### Calculated minimum direct gap, volume per atom and formation energy of crystals that contain zinc

You'll find 9 crystals that contain zinc listed below together with their minimum direct gap, volume per atom and formation energy, each calculated with N12 using VASP.

| crystal | structure | minimum direct gap (eV) | volume per atom (Å³) | formation energy (eV/atom) |
|---|---|---|---|---|
| TiZn2SnO6 | R3 | 2.9 | 10.62 | −1.95 |
| Zn2SeS | I-42d | 2.0 | 20.79 | −0.70 |
| Zn2Si2As3P | C2 | 1.3 | 20.35 | −0.20 |
| Zn2Sn2As3P | C2 | 0.2 | 24.25 | −0.16 |
| MgZn5Se6 | Pmm2 | 1.6 | 23.02 | −0.71 |
| ZnGeAs2 | I-42d | 0.2 | 22.34 | −0.14 |
| ZnWO4 | P2/c | 3.1 | 10.89 | −1.91 |
| HfTiZn2O6 | R3 | 3.2 | 10.66 | −2.48 |
| TiZn2GeO6 | R3 | 2.9 | 9.75 | −1.96 |

The volume per atom ranges from 9.75 Å³ for TiZn2GeO6 up to 24.25 Å³ for Zn2Sn2As3P. In most cases a larger volume per atom goes with a higher formation energy, although there are exceptions. There are exceptions, such as MgZn5Se6 compared with Zn2Si2As3P. The volume per atom is larger for MgZn5Se6, at 23.02 Å³ rather than 20.35 Å³, and yet the formation energy is lower, at −0.71 eV/atom rather than −0.20 eV/atom.